Each of the 12 point defects in crystals that contain tin below was calculated with rSCAN in VASP, and the table gives the resulting gap between filled and empty levels and maximum atomic spin moment. The crystal structures were relaxed beforehand with r2SCAN, a different method from the one used for these values.

```
crystal,crystal structure,defect,gap between filled and empty levels (eV),max. spin moment of an atom (μB)
Si7Sn,P-43m,"Sn vacancy, cell of 31 atoms",0.00,0.14
Cs2SnSe3,C2/m,25% Sr,0.23,0.21
WSnO5,C2,"Bi-doped, cell of 28 atoms",0.00,0.22
TiSn3S8,R-3m,"P-doped, cell of 24 atoms",0.56,0.33
CdSnO3,R32,"Ag-doped, cell of 30 atoms",0.00,0.40
WSnO4,P2_13,"Ga-doped, cell of 24 atoms",1.55,0.45
SiGe2SnO8,Cmmm,"Ge vacancy, cell of 23 atoms",0.00,0.53
Si3SnO8,Cmmm,"Si vacancy (site 1 of 2), cell of 23 atoms",0.00,0.54
HfSi2Ge2SnN8,P1,"Si vacancy (site 2 of 2), cell of 27 atoms",0.63,0.60
GeSn3O8,R-3,"Sn vacancy, cell of 23 atoms",0.29,0.63
Ge3SnO8,P2,"Ge vacancy (site 1 of 3), cell of 23 atoms",0.73,0.64
SnO2,P4_2/mnm,"Mo-doped, cell of 24 atoms",0.00,1.67
```

The largest maximum atomic spin moment in the set belongs to Mo-doped SnO2 at 1.67 μB, the smallest to the Sn vacancy in Si7Sn at 0.14 μB. Sorted by maximum atomic spin moment, the crystals show no clear pattern in their gaps between filled and empty levels.